Surface energy and maximum atomic spin moment of films that contain cobalt

Using GPAW and PBEsol, the surface energy and maximum atomic spin moment were calculated for 11 films that contain cobalt, as listed in the table below.

| crystal | crystal structure | film | surface energy (J/m²) | max. spin moment of an atom (μB) |
|---|---|---|---|---|
| BeCo(110) | CsCl type | 7.3 Å | 3.58 | 0.807 |
| AlCo(11-20) | R-3m | 8.0 Å | 2.08 | 1.087 |
| Co3Si(0001) | P6_3/mmc | 5.9 Å | 2.52 | 1.261 |
| CoNiRu(010) | Pmm2 | 12.5 Å | 3.02 | 1.627 |
| CoCu3(001) | C2/c | 3.5 Å | 2.05 | 1.734 |
| Cs2ScCoBr6(10-10) | P-3m1 | 6.6 Å | 0.10 | 1.814 |
| CoNi(11-20) | R-3m | 7.3 Å | 2.83 | 1.905 |
| Co6Ir(10-11) | R-3 | 12.5 Å | 2.94 | 1.952 |
| CoPt(11-20) | WC type | 5.4 Å | 2.43 | 2.013 |
| AlFeCo2(110) | Heusler | 6.0 Å | 2.61 | 2.694 |
| FeCo(010) | Cmmm | 10.0 Å | 2.64 | 2.763 |

No clear link between the maximum atomic spin moment and the surface energy shows up in these results. Looking at the maximum atomic spin moment, BeCo(110) is at the low end of the table with 0.807 μB and FeCo(010) at the high end with 2.763 μB.